Density, mean nearest-neighbour distance and formation energy of crystals that contain silver

We look at 11 crystals that contain silver. The table gives their density, mean nearest-neighbour distance and formation energy. The values were calculated in CP2K 2026.2 with PBE+D3(BJ). The mean atomic mass is not a calculated result. It follows from the formula.

```
crystal     structure  mean atomic mass (u)  density (g/cm³)  mean nearest-neighbour distance (Å)  formation energy (eV/atom)
MgAg2GeS4         I-4                 55.11            4.114                                2.343                      -0.599
Ag2GeO3        Cmc2_1                 56.06            6.466                                1.942                      -0.775
Cs2LiAgCl4       P4mm                 65.30            3.579                                2.737                      -1.710
CdAgN        P6_3/mmc                 78.10            8.379                                2.452                       0.834
Li2In3Ag3          Cm                 85.24            7.753                                2.838                      -0.194
RbAgBr2         P-3m1                 88.29            4.712                                3.051                      -1.168
Cu2AgSn            Pm                 88.42            9.312                                2.679                       0.084
CdAg2GeSe4         P1                 89.58            5.644                                2.485                      -0.230
CuAg5Sn2           Pm                105.04            9.731                                2.864                       0.024
Ag2AuSn3         Cmmm                128.14            9.819                                3.066                       0.055
AgPb4            Ccce                187.33           10.742                                2.967                       0.077
```

The density ranges from 3.579 g/cm³ for Cs2LiAgCl4 to 10.742 g/cm³ for AgPb4. Crystals with a higher formation energy mostly have a higher density as well. The trend has exceptions. One is CdAgN. Its formation energy is 0.834 eV/atom, above the 0.055 eV/atom of Ag2AuSn3. But its density, 8.379 g/cm³, is lower than the 9.819 g/cm³ of Ag2AuSn3. The mean density is 9.621 g/cm³ for the 3 crystals that contain tin. For the others it is 6.424 g/cm³.